### Computed band gaps for crystals that contain magnesium

We calculated the band gaps of 12 crystals that contain magnesium using LDA as implemented in GPAW 26.7.0, and the results are collected in the following table. All calculations were carried out on structures that had been relaxed beforehand using PBEsol. The mean atomic mass requires no calculation, as it is fixed by the chemical formula.

| crystal | structure | band gap (eV) | mean atomic mass (u) |
|---|---|---|---|
| Mg2Ag4Ge2Te5S3 | P1 | 0.33 | 85 |
| MgPbTeSe | R3m | 0.37 | 110 |
| MgSc2Se4 | spinel | 0.85 | 61 |
| MgCdSe2 | P3m1 | 1.16 | 74 |
| MgZn2O3 | I-4m2 | 1.42 | 34 |
| MgSnPbBr6 | P312 | 1.64 | 92 |
| MgZnO2 | Pmn2_1 | 1.82 | 30 |
| LiMgN | Pnma | 2.35 | 15 |
| Mg4SiSnO8 | F-43m | 3.10 | 27 |
| MgMoO4 | I4_1/amd | 3.59 | 31 |
| CaMgAl4O8 | F-43m | 4.43 | 21 |
| MgBeO2 | P3m1 | 4.46 | 16 |

In general, a larger band gap goes along with a lower mean atomic mass in this set. For MgSnPbBr6 and MgSc2Se4 the tendency does not hold. With 1.64 eV, the band gap of MgSnPbBr6 is larger than the 0.85 eV of MgSc2Se4, yet its mean atomic mass, 92 u, is higher than 61 u. The largest band gap in the table is found for MgBeO2, at 4.46 eV, and the smallest for Mg2Ag4Ge2Te5S3, at 0.33 eV.

The present calculations say nothing about whether all of these crystals can be made, and some have so far been described only on paper.